For 9 crystals that contain phosphorus, the volume per atom, effective electron mass and minimum direct gap were calculated with rev-vdW-DF2, using VASP. The results are given in the following table.

```
crystal,volume per atom (Å³),electron mass (mₑ),minimum direct gap (eV)
BaP2H4O4 (Ccce),13.3,0.74,5.157
NbPb3PO8 (R3m),15.0,0.67,2.924
AlPN2 (C2/m),12.4,0.59,1.647
CdSnP2S6 (R-3),23.1,0.48,1.407
AgBiPCl (R3m),23.5,0.27,1.268
InPO3 (R3m),11.9,0.17,1.099
Sn2PF (Pmn2_1),24.0,0.21,0.933
Al2PCl (P3m1),28.0,0.36,0.910
PtSnP2Se6 (C2),26.2,0.55,0.739
```

In most cases, a larger minimum direct gap was accompanied by a smaller volume per atom. This did not hold for NbPb3PO8 and InPO3. The minimum direct gap of NbPb3PO8, 2.924 eV, exceeded that of InPO3, 1.099 eV, but the volume per atom of NbPb3PO8 was larger, at 15.0 Å³ against 11.9 Å³. Separating the 3 crystals that contain oxygen from the others gave a mean volume per atom of 13.4 Å³ for the former and 22.9 Å³ for the latter. Among these crystals, InPO3 had the smallest volume per atom (11.9 Å³) and Al2PCl the largest (28.0 Å³).